For 14 crystals that contain lithium, the formation energy, band gap on the k-point mesh and volume per atom were calculated with PBE+U in VASP and collected in the table below. Gaps under 0.1 eV are given as zero. These calculations did not show whether all of these crystals can be made, and some of them exist only on paper.

```
crystal      structure  formation energy (eV/atom)  gap on the k-point mesh (eV)  volume per atom (Å³)
LiCrSiO4          Pnma                      -2.770                           2.7                  10.0
LiV2GaO7            C2                      -2.346                           2.8                  12.4
Li3Co3OF7           Cm                      -2.531                           2.8                  11.2
LiVMnO5         Pmn2_1                      -2.043                           0.8                  12.2
Li3FeNi4O8        C2/m                      -1.550                           0.0                   9.0
Cs2LiCo3F12       C2/m                      -2.598                           2.0                  15.6
Li23Gd6C         Fm-3m                       0.016                           0.0                  22.5
Na2LiCr4O8        Pmmn                      -2.226                           0.0                  11.1
LiMnF3          P6_322                      -3.041                           4.5                  11.3
Li3MgNi4O8        R-3m                      -1.670                           0.0                   8.9
Li2Mn3AlO8        P2/c                      -2.343                           0.6                  10.1
Li3TiFe3O8        R-3m                      -2.236                           2.1                  10.1
Li3Fe4SnO8         P-1                      -1.858                           1.6                  10.1
NaLiCr3O7           Pm                      -1.995                           0.0                  11.8
```

Of the crystals in the table, 3 contain fluorine. Their mean band gap on the k-point mesh was 3.1 eV, against 1.0 eV for the others. A larger band gap on the k-point mesh tended to go with a lower formation energy in this table. Not every pair followed it. Li3Fe4SnO8 had a larger band gap on the k-point mesh than Na2LiCr4O8 (1.6 eV against 0.0 eV), but a formation energy of -1.858 eV/atom, which was higher than the -2.226 eV/atom of Na2LiCr4O8.